The values in this table are minimum direct gap, electron affinity and ionisation energy for 20 sheets that contain sulfur, calculated in GPAW at the r2SCAN+D3(BJ) level.

| crystal | form | minimum direct gap (eV) | electron affinity (eV) | ionisation energy (eV) |
|---|---|---|---|---|
| Al2SeS | single layer | 3.0 | 3.9 | 6.21 |
| In6Se5S | single layer | 2.1 | 4.2 | 6.27 |
| ZrHf2Se2S4 | single layer | 1.3 | 5.1 | 6.31 |
| Mo2TeS3 | single layer | 1.6 | 4.1 | 5.60 |
| GeSn3S8 | single layer | 1.6 | 5.4 | 6.94 |
| Pt2SnSe4S2 | 2 layers | 1.5 | 4.6 | 6.03 |
| GeSnS4 | 2 layers | 1.9 | 4.5 | 6.10 |
| GaIn5Se4S2 | 2 layers | 1.6 | 4.5 | 6.02 |
| Hf2TeSe2S | 2 layers | 0.5 | 4.9 | 5.22 |
| ZrHfS4 | single layer | 1.5 | 5.2 | 6.75 |
| Hf2SnS6 | 2 layers | 1.9 | 5.5 | 6.90 |
| Cu2WS4 | 4 layers | 2.0 | 4.2 | 5.88 |
| Sb2S2O | 2 layers | 1.9 | 3.6 | 5.47 |
| WS3 | 2 layers | 1.2 | 4.8 | 5.98 |
| Ga3In3Se4S2 | 2 layers | 1.7 | 4.3 | 5.98 |
| MnS2 | 2 layers | 0.6 | 5.3 | 5.91 |
| Nb2S5 | 2 layers | 1.1 | 5.9 | 6.89 |
| ZrSnS4 | 2 layers | 1.3 | 6.3 | 6.92 |
| Sb2S3 | 3 layers | 1.7 | 4.1 | 5.61 |
| GaS | 4 layers | 2.4 | 3.9 | 5.99 |

If you compare electron affinities and minimum direct gaps, the crystals with the larger electron affinities mostly have the smaller minimum direct gaps. Hf2SnS6 and Pt2SnSe4S2 are a case where the trend breaks. Although Hf2SnS6 has the larger electron affinity, at 5.5 eV versus 4.6 eV, its minimum direct gap is larger, at 1.9 eV versus 1.5 eV. At the top end of the minimum direct gap column sits Al2SeS with 3.0 eV. At the bottom end sits Hf2TeSe2S with 0.5 eV.